## Lattice parameter a, elastic constant C11 and formation energy of crystals with the Heusler structure

This table covers 8 crystals with the Heusler structure. For each crystal it gives lattice parameter a, elastic constant C11 and formation energy. The values come from MACE-MPA-0 calculations run in MACE 0.3.16.

```
crystal  a (Å)  C11 (GPa)  formation energy (eV/atom)
HfFe2C    5.66     179.03                      0.8144
GaCoCu2   5.82     124.37                      0.0463
NbAlMo2   6.38     157.37                     −0.0405
Ni2AuGe   6.00     150.05                     −0.0491
Li2LaAl   6.96      95.74                     −0.1845
MgInNi2   6.19     130.05                     −0.1989
ScZn2Ni   6.20      83.26                     −0.3133
MnCo2Si   5.61     269.10                     −0.4502
```

In this table, the formation energy and the elastic constant C11 show no clear relation. The highest formation energy in the table is that of HfFe2C, 0.8144 eV/atom. The lowest is that of MnCo2Si, −0.4502 eV/atom.